rVV10 calculations in the unnamed code gave the defect formation energy, outward shift of the neighbours, maximum shift of a host atom and gap between filled and empty levels listed here for 7 tungsten vacancies in crystals that contain sulfur.

\begin{tabular}{lrrrrrr}
\hline
crystal & crystal structure & defect & defect formation energy (eV) & mean outward shift of neighbours (Å) & max. shift of a host atom (Å) & gap between filled and empty levels (eV) \\
\hline
WMoS4 & P-3m1 & W vacancy, cell of 35 atoms & 5.15 & -0.001 & 0.333 & 0.15 \\
W3MoS8 & P-6m2 & W vacancy (site 1 of 2), cell of 35 atoms & 5.16 & -0.001 & 0.331 & 0.13 \\
W4Se7S & Pm & W vacancy (site 2 of 4), cell of 23 atoms & 4.10 & 0.009 & 0.444 & 0.12 \\
WMoSe2S2 & P3m1 & W vacancy (next to 6 S), cell of 35 atoms & 4.79 & 0.035 & 0.338 & 0.04 \\
WMoTe2S2 & P-6m2 & W vacancy, −1.6\% biaxial strain in the (0001) plane, cell of 23 atoms & 1.46 & -0.102 & 0.302 & 0.00 \\
WTeS & P-6m2 & W vacancy (next to 6 Te), cell of 35 atoms & 1.86 & -0.085 & 0.106 & 0.00 \\
W2Mo2Se3S5 & P3m1 & W vacancy (next to 6 S), cell of 35 atoms & 4.84 & 0.027 & 0.327 & 0.00 \\
\hline
\end{tabular}

On the whole, a higher defect formation energy went with a larger gap between filled and empty levels in this table. The comparison of the W vacancy in W2Mo2Se3S5 with the W vacancy in W4Se7S ran the other way. With 4.84 eV against 4.10 eV, the W vacancy in W2Mo2Se3S5 had the higher defect formation energy, yet its gap between filled and empty levels of 0.00 eV was smaller than the 0.12 eV of the W vacancy in W4Se7S.

Only neutral defects were considered. Their energies assume exchange of atoms with the pure elements.